Point defects in crystals that contain tantalum, calculated maximum atomic spin moment, density of states near the Fermi level and substitution energy

For 10 point defects in crystals that contain tantalum, the maximum atomic spin moment, density of states near the Fermi level and substitution energy were computed at the PBE level in VASP 6.6.1 and are listed here.

```json
[
  {"crystal": "ZrTa4C5", "crystal structure": "R-3m", "defect": "Mn-doped, cell of 40 atoms", "max. spin moment of an atom (μB)": 2.659, "DOS within 0.4 eV of the Fermi level (states/eV per atom)": 0.321, "substitution energy (eV)": 3.4},
  {"crystal": "TaSi3C4", "crystal structure": "P3m1", "defect": "V-doped, cell of 32 atoms", "max. spin moment of an atom (μB)": 0.514, "DOS within 0.4 eV of the Fermi level (states/eV per atom)": 0.217, "substitution energy (eV)": -0.3},
  {"crystal": "TaNbCo4", "crystal structure": "F-43m", "defect": "Zn-doped, cell of 24 atoms", "max. spin moment of an atom (μB)": 0.003, "DOS within 0.4 eV of the Fermi level (states/eV per atom)": 1.466, "substitution energy (eV)": 0.3},
  {"crystal": "TaCo2", "crystal structure": "cubic Laves", "defect": "Nb-doped, cell of 24 atoms", "max. spin moment of an atom (μB)": 0.378, "DOS within 0.4 eV of the Fermi level (states/eV per atom)": 1.466, "substitution energy (eV)": 0.2},
  {"crystal": "TaRe", "crystal structure": "Cmmm", "defect": "Mn-doped, cell of 32 atoms", "max. spin moment of an atom (μB)": 2.250, "DOS within 0.4 eV of the Fermi level (states/eV per atom)": 0.588, "substitution energy (eV)": 0.5},
  {"crystal": "TaN", "crystal structure": "P6_3/mmc", "defect": "Mn-doped, cell of 32 atoms", "max. spin moment of an atom (μB)": 2.643, "DOS within 0.4 eV of the Fermi level (states/eV per atom)": 0.286, "substitution energy (eV)": 2.0},
  {"crystal": "TaAl3", "crystal structure": "Cu3Au type", "defect": "Fe-doped, cell of 32 atoms", "max. spin moment of an atom (μB)": 1.125, "DOS within 0.4 eV of the Fermi level (states/eV per atom)": 0.579, "substitution energy (eV)": -0.8},
  {"crystal": "Ta4Co2N", "crystal structure": "Fd-3m", "defect": "Mn-doped, cell of 28 atoms", "max. spin moment of an atom (μB)": 0.753, "DOS within 0.4 eV of the Fermi level (states/eV per atom)": 0.957, "substitution energy (eV)": 0.3},
  {"crystal": "TaCrMoC3", "crystal structure": "P3m1", "defect": "B-doped, +1% biaxial strain in the (0001) plane, cell of 24 atoms", "max. spin moment of an atom (μB)": 1.322, "DOS within 0.4 eV of the Fermi level (states/eV per atom)": 0.543, "substitution energy (eV)": -0.4},
  {"crystal": "TaCo6Mo", "crystal structure": "P4/mmm", "defect": "Nb-doped, cell of 32 atoms", "max. spin moment of an atom (μB)": 0.054, "DOS within 0.4 eV of the Fermi level (states/eV per atom)": 0.991, "substitution energy (eV)": -0.6}
]
```

In most cases, the crystals with the larger maximum atomic spin moment showed the lower density of states near the Fermi level. An exception to this was found in Mn-doped TaRe compared with V-doped TaSi3C4: 2.250 μB against 0.514 μB for the maximum atomic spin moment, which is larger for Mn-doped TaRe, but 0.588 states/eV per atom against 0.217 states/eV per atom for the density of states near the Fermi level, which is higher for Mn-doped TaRe.

Each defect was neutral, and atoms were exchanged with the pure elements in computing its energy.